This page collects volume per atom, bulk modulus, Debye temperature and shear modulus for 9 crystals that contain lead. All values come from PET-MAD-S 1.6 calculations in UPET 0.3.1.

| crystal | structure | volume per atom (Å³) | bulk modulus (GPa) | elastic Debye temperature (K) | shear modulus (GPa) |
|---|---|---|---|---|---|
| Si9Ge2PbC12 | P3m1 | 11.2 | 199.40 | 860.2 | 159 |
| PbTiO3 | cubic perovskite | 12.2 | 175.98 | 491.8 | 97 |
| PtPb2 | fluorite | 25.8 | 70.08 | 152.6 | 24 |
| Si8Ge6Sn3Pb3 | Pm | 26.1 | 58.94 | 274.1 | 31 |
| ZnBePb2As4 | P1 | 25.1 | 56.17 | 247.4 | 31 |
| CdPb2Se3 | P-3m1 | 27.2 | 53.73 | 179.7 | 20 |
| CaPbF4 | P2_1/m | 14.3 | 52.66 | 258.8 | 22 |
| Ge2SnPb | Pm | 30.5 | 46.81 | 196.9 | 22 |
| GeSn5Pb4 | Imm2 | 36.6 | 38.65 | 155.7 | 16 |

Crystals with a higher shear modulus mostly have a higher Debye temperature as well. Compare PtPb2 with CdPb2Se3: PtPb2 has the higher shear modulus, 24 GPa against 20 GPa, while its Debye temperature of 152.6 K is lower than the 179.7 K of CdPb2Se3. The Debye temperature ranges from 152.6 K for PtPb2 to 860.2 K for Si9Ge2PbC12.